The table covers 8 crystals of space group R3m. For each one it lists the maximum zone-centre phonon frequency without LO shift, density and minimum optical phonon frequency, as calculated in the unnamed plane-wave code with PBEsol.

```
crystal     max. phonon at Γ, no LO shift (cm⁻¹)  density (g/cm³)  min. optical phonon at Γ (cm⁻¹)
AlSbAsN                                    675.5              4.9                              -95
AlIn4Sb2P3                                 415.0              4.9                               28
Cd2TeS                                     257.6              5.5                               33
Li4Ag2PbBi                                 315.4              7.4                               37
Al3B2AsP4                                  706.9              2.9                               58
AlInP2                                     418.0              3.7                               75
Hf2GeSn                                    220.9             10.4                               96
Al2TeC                                     686.1              4.2                              108
```

Compare density and maximum zone-centre phonon frequency without LO shift and you find that the higher the density, the lower the maximum zone-centre phonon frequency without LO shift, in most but not all cases. A counterexample is AlSbAsN, which has a higher density than AlInP2 (4.9 g/cm³ against 3.7 g/cm³) and still a maximum zone-centre phonon frequency without LO shift that is higher (675.5 cm⁻¹ against 418.0 cm⁻¹). If we sort the table by density, Hf2GeSn comes out on top with 10.4 g/cm³ and Al3B2AsP4 at the bottom with 2.9 g/cm³.

In the table of phonon frequencies, a negative value stands for an imaginary frequency. An imaginary frequency tells us that the structure is not stable in this form.